## Crystals that contain barium, with effective hole mass, transverse speed of sound and mean nearest-neighbour distance

Given below are effective hole mass, transverse speed of sound and mean nearest-neighbour distance of 10 crystals that contain barium, as calculated with r2SCAN using the unnamed plane-wave code.

<table>
<tr><th>crystal</th><th>structure</th><th>hole mass (mₑ)</th><th>transverse speed of sound (km/s)</th><th>mean nearest-neighbour distance (Å)</th></tr>
<tr><td>BaSr2CaSb2O</td><td>I4mm</td><td>0.31</td><td>2.28</td><td>2.82</td></tr>
<tr><td>BaTaAlPbO6</td><td>F-43m</td><td>0.87</td><td>3.45</td><td>2.13</td></tr>
<tr><td>BaSrZrTiO6</td><td>F-43m</td><td>1.24</td><td>4.29</td><td>2.16</td></tr>
<tr><td>Ba3Na3BiP2</td><td>P-6</td><td>0.30</td><td>2.13</td><td>3.19</td></tr>
<tr><td>Ba3ZrSn2O9</td><td>P4/mmm</td><td>1.82</td><td>3.86</td><td>2.24</td></tr>
<tr><td>BaSrCa2Sb2O</td><td>Imm2</td><td>0.29</td><td>2.36</td><td>2.80</td></tr>
<tr><td>BaCa3Sb2O</td><td>I4mm</td><td>0.28</td><td>2.47</td><td>2.78</td></tr>
<tr><td>Ba2ZrTiO6</td><td>P4/mmm</td><td>1.35</td><td>4.20</td><td>2.19</td></tr>
<tr><td>BaZrAg2Te4</td><td>Cmm2</td><td>0.58</td><td>1.33</td><td>2.84</td></tr>
<tr><td>BaSr3Sb2O</td><td>I4mm</td><td>0.30</td><td>2.34</td><td>2.92</td></tr>
</table>

The highest transverse speed of sound is found for BaSrZrTiO6 (4.29 km/s), the lowest for BaZrAg2Te4 (1.33 km/s). A larger mean nearest-neighbour distance mostly goes with a lower transverse speed of sound here. Against this trend, the transverse speed of sound of Ba2ZrTiO6 (4.20 km/s) is higher than that of BaTaAlPbO6 (3.45 km/s), even though the mean nearest-neighbour distance of Ba2ZrTiO6 (2.19 Å) is larger than that of BaTaAlPbO6 (2.13 Å).